**Crystals that contain ruthenium compared by formation energy and density**

The following values of the formation energy and density refer to 10 crystals that contain ruthenium and were obtained from r2SCAN calculations performed with VASP 6.6.1.

```
crystal     structure  formation energy (eV/atom)  density (g/cm³)
TaAlRu2       Heusler                       -0.83            11.70
NiIr2RuSi8       Cmmm                       -0.42             7.28
Ni3Ru2Si10       Immm                       -0.37             5.34
Ni3RuSi8       P4/mmm                       -0.37             5.18
RuSb2            Pnnm                       -0.29             8.87
TiTaCo3Ru3      P-4m2                       -0.13            11.38
TiTaCo5Ru        Pmm2                       -0.09            10.88
RuMo          WC type                        0.09            11.22
Ru3Mo2          P-3m1                        0.16            11.34
RuC2             Pmmn                        0.47             7.20
```

The values of the density and of the formation energy appear largely unrelated in the present selection. The 3 crystals that contain silicon have a mean density of 5.93 g/cm³, against 10.37 g/cm³ for the remaining entries.